Mean nearest-neighbour distance, maximum atomic spin moment and electron affinity of sheets that contain manganese

Here 6 sheets that contain manganese appear with their mean nearest-neighbour distance, maximum atomic spin moment and electron affinity, each computed with PBE+D3(BJ) using VASP 6.6.1.

```
crystal,form,mean nearest-neighbour distance (Å),max. spin moment of an atom (μB),electron affinity (eV)
MnS2,single layer,2.2144,2.80,5.08
Mn2CrO6,single layer,1.9151,2.81,7.18
MnC2O6,2 layers,1.3601,2.89,6.74
MnBiSbTe4,single layer,2.9438,4.14,4.05
MnPbI2Cl2,single layer,2.7519,4.43,4.06
MnBi2Te4,single layer,2.9676,4.17,4.07
```

A larger electron affinity tends to go with a smaller mean nearest-neighbour distance. Mn2CrO6 and MnC2O6 go against this tendency: Mn2CrO6 has the larger electron affinity (7.18 eV against 6.74 eV), yet its mean nearest-neighbour distance is larger (1.9151 Å against 1.3601 Å).